## Overview of the electron affinity and energy above the bulk of sheets that contain platinum

For 7 sheets that contain platinum, I calculated the electron affinity and energy above the bulk with PBE+D3(BJ) as implemented in VASP 6.6.1. The results are collected in the following table.

| crystal | form | electron affinity (eV) | energy above the bulk (J/m²) |
|---|---|---|---|
| Pt5Se8S2 | single layer | 4.33 | 0.61 |
| Pt2Se3S | single layer | 4.46 | 0.65 |
| PtS2 | 4 layers | 4.87 | 0.61 |
| ZrPtSe4 | single layer | 4.87 | 0.51 |
| PdPtCl4 | 2 layers | 5.22 | 0.36 |
| PtO2 | 3 layers | 5.51 | 0.48 |
| NiPtO4 | 2 layers | 6.79 | 0.40 |

Of the crystals in the table, Pt2Se3S has the highest energy above the bulk (0.65 J/m²) and PdPtCl4 the lowest (0.36 J/m²). In general, the electron affinity is smaller where the energy above the bulk is higher, though not in every case.

The tendency does not hold for Pt2Se3S and Pt5Se8S2. The energy above the bulk of Pt2Se3S is higher (0.65 J/m², against 0.61 J/m² for Pt5Se8S2). Its electron affinity is larger (4.46 eV, against 4.33 eV). The 3 crystals that contain sulfur have a mean energy above the bulk of 0.62 J/m², compared with 0.44 J/m² for the others.